For 16 films that contain silicon the band gap and ionisation energy were computed with PBEsol, using GPAW 26.7.0, and the results are listed below. All structures used here come from an earlier relaxation with PBE.

| crystal | crystal structure | film | band gap (eV) | ionisation energy (eV) |
|---|---|---|---|---|
| Mg4SiGe(11-20) | R-3m | 9.0 Å | 0.411 | 3.9 |
| Al4SiC2(11-20) | – | 7 Å, Si at the surface | 0.285 | 4.1 |
| SiGe(10-10) | wurtzite | 6.8 Å, H-capped | 1.096 | 4.5 |
| Si2GeSn(11-20) | P3m1 | 8.2 Å, H-capped | 1.237 | 4.7 |
| SiSnC2(11-20) | P6_3mc | 8.4 Å | 0.358 | 4.8 |
| Si2GeC(100) | Pmn2_1 | 6.9 Å | 0.342 | 4.8 |
| Si3C(11-20) | R3m | 3.4 Å | 0.763 | 4.9 |
| Si3Sn(11-20) | R3m | 4.1 Å, H-capped | 2.041 | 5.0 |
| SiGeSn2(11-20) | R3m | 4.3 Å, H-capped | 1.647 | 5.0 |
| SiC(110) | zinc blende | 15.4 Å, H-capped | 1.566 | 5.0 |
| Si3Ge(11-20) | P3m1 | 3.9 Å, H-capped | 2.917 | 5.5 |
| SiS2(110) | I-42d | 12.0 Å | 2.450 | 6.4 |
| Si2N2O(010) | Cmc2_1 | 8.3 Å | 2.959 | 6.6 |
| TiSiO4(100) | Cmmm | 12.6 Å | 1.228 | 7.6 |
| SiO2(010) | Pna2_1 | 7.1 Å | 3.838 | 7.8 |
| SiGeO4(010) | P2_1/c | 8.7 Å | 2.599 | 8.2 |

The highest ionisation energy in the table belongs to SiGeO4(010) (8.2 eV), and the lowest to Mg4SiGe(11-20) (3.9 eV). The ionisation energy and the band gap broadly move together here. A higher ionisation energy usually means a larger band gap, though not in every case. The trend does not hold everywhere. TiSiO4(100) has a higher ionisation energy than Si3Sn(11-20) (7.6 eV vs. 5.0 eV), and still its band gap (1.228 eV) is smaller than that of Si3Sn(11-20) (2.041 eV). Another exception shows up when Si3C(11-20) is compared with Si2GeSn(11-20). The ionisation energy of Si3C(11-20) is higher, 4.9 eV against 4.7 eV, yet its band gap is smaller: 0.763 eV for Si3C(11-20) and 1.237 eV for Si2GeSn(11-20).